I computed surface energy and mean nearest-neighbour distance for 10 films that contain silicon with PBE, using GPAW. The results are in the table.

```
crystal          crystal structure    film  surface energy (J/m²)  mean nearest-neighbour distance (Å)
Sr2ZnPdSi6(010)                 Cm   8.8 Å                   0.70                                2.599
Si3Ge3SnC(010)                  Cm   5.7 Å                   0.78                                2.213
SiSnC2(11-20)                 P3m1   6.7 Å                   1.61                                1.936
ZrBeSi(11-20)             P6_3/mmc   7.4 Å                   2.31                                2.369
SiS2(110)                    I-42d  11.4 Å                   0.56                                2.108
TiVSi4(010)                 P2_1/m   3.6 Å                   1.58                                2.441
TiSiC2(11-20)                  R3m   4.8 Å                   2.06                                1.885
HfPdSi(010)                   Pnma   3.9 Å                   1.89                                2.587
CoMoSi(110)           half-Heusler   9.8 Å                   1.85                                2.336
ScNbSi2(010)                Pmn2_1  13.9 Å                   1.79                                2.517
```

Of all entries, Sr2ZnPdSi6(010) has the largest mean nearest-neighbour distance (2.599 Å) and TiSiC2(11-20) the smallest (1.885 Å). Sorting by mean nearest-neighbour distance gives no clear order in the surface energy. Sr2ZnPdSi6(010) and HfPdSi(010) have nearly the same mean nearest-neighbour distance, 2.599 Å and 2.587 Å, but clearly different surface energies: 0.70 J/m² and 1.89 J/m².